**Maximum shift of a host atom and outward shift of the neighbours of point defects in crystals that contain arsenic**

For 11 point defects in crystals that contain arsenic we have calculated the maximum shift of a host atom and outward shift of the neighbours with PET-MAD-S 1.6, and the runs were done in UPET 0.3.1. The results are tabulated below.

| crystal | crystal structure | defect | max. shift of a host atom (Å) | mean outward shift of neighbours (Å) |
|---|---|---|---|---|
| AlAs | rock salt | As vacancy, cell of 53 atoms | 0.226 | 0.2 |
| OsAs2 | Pnnm | As-on-Os antisite, cell of 24 atoms | 0.167 | 0.1 |
| Al2GaAs3 | C2/m | As-on-Al antisite, cell of 30 atoms | 0.204 | 0.1 |
| Al5GaAs3N3 | P3m1 | Al-on-As antisite (next to 1 Al and 3 Ga), cell of 48 atoms | 0.173 | 0.0 |
| NbMoAs2 | P-3m1 | As vacancy (site 2 of 2), cell of 31 atoms | 0.102 | 0.0 |
| B12BiSb2As3P6 | Pm | B vacancy (site 4 of 9), cell of 23 atoms | 0.459 | 0.0 |
| Ta5As4 | I4/m | Ta vacancy (12-fold site), cell of 26 atoms | 0.051 | 0.0 |
| Ga2InAs3 | Imm2 | As vacancy (next to 2 Ga and 2 In), cell of 29 atoms | 0.565 | 0.0 |
| AlGa3AsN3 | P3m1 | N vacancy (site 3 of 6), cell of 47 atoms | 0.118 | 0.0 |
| BiAs | R3m | As vacancy, cell of 31 atoms | 0.145 | −0.1 |
| Al2Ga4As3P3 | Cm | As vacancy (next to 2 Al and 2 Ga), cell of 35 atoms | 0.459 | −0.1 |

The largest maximum shift of a host atom in the table belongs to the As vacancy in Ga2InAs3 (0.565 Å), and the smallest to the Ta vacancy in Ta5As4 (0.051 Å). Sorting by outward shift of the neighbours does not bring the maximum shift of a host atom into any recognisable order here.